PBEsol calculations in Quantum ESPRESSO 7.5 give the electron affinity, band gap and ionisation energy shown below for 16 films that contain tellurium.

| crystal | crystal structure | film | electron affinity (eV) | band gap (eV) | ionisation energy (eV) |
|---|---|---|---|---|---|
| InAuTe2(11-20) | R3m | 6.8 Å | 4.52 | 0.2 | 4.754 |
| Ge2SnTe2Se(11-20) | P3m1 | 6.3 Å | 4.31 | 0.3 | 4.646 |
| PtTe2(10-10) | CdI2 type | 3.5 Å | 4.30 | 0.4 | 4.691 |
| Sc2GeTe2Se2(100) | Imm2 | 8.4 Å | 4.15 | 0.4 | 4.551 |
| Pb2TeS(11-20) | P3m1 | 8.6 Å | 3.89 | 0.6 | 4.489 |
| Cd2Pb3Te4Se(11-20) | R-3m | 8.8 Å | 4.13 | 0.7 | 4.786 |
| PbTe(110) | rock salt | 13.6 Å | 4.05 | 0.7 | 4.745 |
| MgHg4Te5(100) | I-4m2 | 9.2 Å | 4.27 | 0.8 | 5.040 |
| Pb2TeSe(11-20) | R-3m | 8.9 Å | 3.86 | 0.9 | 4.761 |
| SnPb2Te2Se(11-20) | P-3m1 | 4.4 Å | 3.58 | 1.0 | 4.570 |
| Mg5TeS4(100) | I-4m2 | 4.1 Å | 3.24 | 1.2 | 4.481 |
| BeTe(110) | zinc blende | 17.8 Å | 3.76 | 1.4 | 5.202 |
| MgZn2Cd2Te5(010) | Imm2 | 6.7 Å | 3.69 | 1.5 | 5.163 |
| Zn5Te3Se2(11-20) | R3m | 6.3 Å | 3.75 | 1.6 | 5.359 |
| GaAgTe2(110) | I-42d | 4.5 Å | 3.78 | 1.8 | 5.598 |
| MgZnTe2(11-20) | P3m1 | 11.0 Å | 3.44 | 2.1 | 5.520 |

The highest ionisation energy belongs to GaAgTe2(110) (5.598 eV), the lowest to Mg5TeS4(100) (4.481 eV). A higher ionisation energy mostly goes with a larger band gap.

An exception: InAuTe2(11-20) has the higher ionisation energy (4.754 eV against 4.481 eV for Mg5TeS4(100)) but a smaller band gap (0.2 eV against 1.2 eV). In a further exception, the ionisation energy of Cd2Pb3Te4Se(11-20) is higher than that of SnPb2Te2Se(11-20), 4.786 eV against 4.570 eV, while its band gap is smaller, 0.7 eV against 1.0 eV.